# Table of mean nearest-neighbour distance and ionisation energy for films with (010) faces

The data set covers 10 films with (010) faces. For each of them the table gives the mean nearest-neighbour distance and ionisation energy, calculated with r2SCAN in the unnamed code.

| crystal | crystal structure | film | mean nearest-neighbour distance (Å) | ionisation energy (eV) |
|---|---|---|---|---|
| AlGaO3(010) | Cc | 8.4 Å | 1.7243 | 7.40 |
| TaVO5(010) | P2_1/m | 5.6 Å | 1.7598 | 7.24 |
| Mg2ZnCdO4(010) | Amm2 | 16.0 Å | 1.9657 | 5.82 |
| InCdAgSe3(010) | Cm | 10.7 Å | 2.5815 | 5.71 |
| Mg6Se5S(010) | C2/m | 11.5 Å | 2.5901 | 5.23 |
| Sc2Ge2Te4Se(010) | Cm | 8.6 Å | 2.7049 | 5.01 |
| MgZnO2(010) | C2/m | 7.5 Å | 2.0325 | 4.91 |
| Ga3In3Sb2As4(010) | Cm | 6.4 Å | 2.5358 | 4.76 |
| Ga3Sb2P(010) | Imm2 | 18.7 Å | 2.4607 | 4.73 |
| SnPb4Te2S3(010) | I4mm | 9.3 Å | 2.8565 | 4.10 |

In this table AlGaO3(010) reaches the highest ionisation energy, 7.40 eV, while SnPb4Te2S3(010) has the lowest ionisation energy, 4.10 eV. Most crystals with a larger mean nearest-neighbour distance come out with a lower ionisation energy. Against this tendency, the ionisation energy of InCdAgSe3(010) (5.71 eV) is higher than that of MgZnO2(010) (4.91 eV), although InCdAgSe3(010) has a larger mean nearest-neighbour distance (2.5815 Å against 2.0325 Å). The 4 crystals that contain oxygen have a mean ionisation energy of 6.34 eV, the others one of 4.92 eV.